For 12 crystals of space group I4_1/amd, the density and effective hole mass below were calculated with PBEsol in VASP.

```
crystal,density (g/cm³),hole mass (mₑ)
SnSiO4,5.45,2.423
HfSiO4,7.00,2.322
HfGeO4,7.59,2.311
GeO2,5.51,2.303
NbBO4,5.26,1.828
ScSbO4,4.92,1.665
BaLi2O2,3.93,1.079
HfSiS4,4.55,0.944
HfTiS4,4.55,0.862
HfSiSe4,6.01,0.831
YInN2,7.12,0.625
ScInN2,6.54,0.546
```

The effective hole mass is largest for SnSiO4 (2.423 mₑ) and smallest for ScInN2 (0.546 mₑ). No clear trend links effective hole mass and density across these crystals.